**Calculated density, volume per atom and formation energy of crystals of four elements**

For 11 crystals of four elements, the density, volume per atom and formation energy were calculated with PBE using VASP 6.6.1, and the results are gathered in the following table.

```
crystal,density (g/cm³),volume per atom (Å³),formation energy (eV/atom)
Sb4Te4SeS (Pm),5.606,32.835,-0.15
AlIn2Sb2As (Cm),4.982,31.947,-0.16
LaScCrGa6 (F-43m),6.288,19.196,-0.40
Co2IrRuSi8 (R3m),6.251,14.076,-0.42
Ti2Pt2SeS7 (Cm),5.428,20.121,-0.77
Mg2SiGeN4 (P2_1),3.731,11.425,-0.88
ZrTiCrN3 (Imm2),6.250,10.323,-1.27
MgZn4CdO6 (Cm),5.238,13.057,-1.56
AlIn3Cd2O8 (R-3m),6.348,13.533,-1.67
Ca2ZrRuO6 (C2/m),4.881,12.535,-2.55
Sc4Zr2TiO12 (R-3),4.468,11.779,-3.35
```

- The largest volume per atom in the table is found for Sb4Te4SeS, namely 32.835 Å³, and the smallest for ZrTiCrN3, namely 10.323 Å³.
- The formation energy and the volume per atom broadly move together in this set, so that crystals with a higher formation energy mostly show a larger volume per atom as well.
- Mg2SiGeN4 runs against this tendency: its formation energy of -0.88 eV/atom is higher than that of AlIn3Cd2O8 (-1.67 eV/atom), yet its volume per atom, 11.425 Å³, is smaller than the 13.533 Å³ found for AlIn3Cd2O8.